For 14 crystals that contain gallium, the table gives the effective electron mass and band gap as calculated with LDA using SIESTA 5.4.2. The crystal structures were relaxed with PBE+D3(BJ) beforehand. Mean atomic masses come from the chemical formulas, not from the calculations. Whether each of these crystals can be made is not settled by such calculations. Some of them exist only on paper.

```
crystal	electron mass (mₑ)	band gap (eV)	mean atomic mass (u)
GaInSe2 (Pm)	0.06	0.298	86
AlGa3Te2Se2 (Cm)	0.11	0.389	81
Ga2In2Se3S (Cm)	0.09	0.417	80
Ga2In2Se3S (P3m1)	0.08	0.420	80
GaIn3Se2S2 (R3m)	0.09	0.426	80
Ga5InTe5Se (Cm)	0.15	0.469	98
GaInSeS (R3m)	0.10	0.567	74
Ga5InSe4S2 (Cm)	0.11	0.723	70
Ga6TeSe3S2 (Cm)	0.12	0.735	71
GaInS2 (R3m)	0.14	0.791	62
Ga2SeS (P3m1)	0.14	0.889	63
Ga3SeS2 (C2/m)	0.14	1.067	59
Ga4SeS3 (P3m1)	0.15	1.169	57
Ga7InS8 (P3m1)	0.16	1.200	54
```

At 0.16 mₑ, the effective electron mass of Ga7InS8 is the largest in the table. That of GaInSe2, at 0.06 mₑ, is the smallest. In most cases, a crystal with a larger band gap also has a larger effective electron mass. GaIn3Se2S2 runs against this: its band gap is larger than that of AlGa3Te2Se2 (0.426 eV against 0.389 eV), yet its effective electron mass is smaller (0.09 mₑ against 0.11 mₑ).